### Calculated band gaps of crystals that contain selenium

The table lists the band gaps of 15 crystals that contain selenium, calculated with MS2 in VASP. Crystal structures were relaxed beforehand with r2SCAN. Mean atomic masses are derived from the formulae and do not result from the calculations.

\begin{tabular}{lrrr}
\hline
crystal & structure & band gap (eV) & mean atomic mass (u) \\
\hline
Pb3Te2Se & P-3m1 & 0.695 & 159.3 \\
IrSe2 & rutile & 0.000 & 116.7 \\
Cd6Te4SeS & C222 & 0.819 & 108.0 \\
Zn3Te2Se & Imm2 & 1.340 & 88.4 \\
GeSnSe4 & Imma & 0.000 & 84.5 \\
Cd12TeSeS10 & P1 & 1.090 & 78.2 \\
Cu2HgSiSe3S & Cm & 0.322 & 78.1 \\
SnSeS & I2\_12\_12\_1 & 2.016 & 76.6 \\
SnSeS & Cc & 1.970 & 76.6 \\
Cu6SbAsSe8 & Amm2 & 0.000 & 75.6 \\
NaSc2AgTeSe3 & Pmmm & 0.000 & 73.2 \\
Cu3AsSe4 & I-42m & 0.000 & 72.7 \\
V2Se5 & I4/mmm & 0.000 & 71.0 \\
Mg2CdSe2S & Cmc2\_1 & 2.690 & 58.5 \\
MgAl2Se4 & I-42m & 2.752 & 56.3 \\
\hline
\end{tabular}

Mean atomic mass and band gap show no systematic correlation here. Averaged over the 3 crystals that contain copper, the band gap is 0.107 eV. The other crystals average 1.114 eV.